The table below lists density, c-axis product of resistivity and mean free path and phonon-limited resistivity at 300 K for 7 crystals of space group P-3m1 that contain silver, calculated with PBEsol in the unnamed code.

```
crystal  density (g/cm³)  c-axis product of resistivity and mean free path (×10⁻¹⁶ Ω m²)  resistivity from phonons at 300 K (μΩ cm)
InAg3              10.00                                                          10.259                                          5
AgAuSn2             9.98                                                          14.289                                         11
GaAg3               9.87                                                          10.797                                          6
Ag3Sb               9.67                                                          11.753                                         10
AlCu2Ag             7.93                                                          11.352                                          6
AlAg                6.86                                                          16.120                                          8
Al3Ag               4.82                                                           7.063                                          6
```

- Values of c-axis product of resistivity and mean free path range from 7.063 ×10⁻¹⁶ Ω m² for Al3Ag to 16.120 ×10⁻¹⁶ Ω m² for AlAg.
- C-axis product of resistivity and mean free path generally follows phonon-limited resistivity at 300 K: crystals whose phonon-limited resistivity at 300 K is higher mostly have a larger c-axis product of resistivity and mean free path.
- An exception: AgAuSn2 has a phonon-limited resistivity at 300 K of 11 μΩ cm against 8 μΩ cm for AlAg, so the higher value, but a c-axis product of resistivity and mean free path of 14.289 ×10⁻¹⁶ Ω m² against 16.120 ×10⁻¹⁶ Ω m², which is smaller.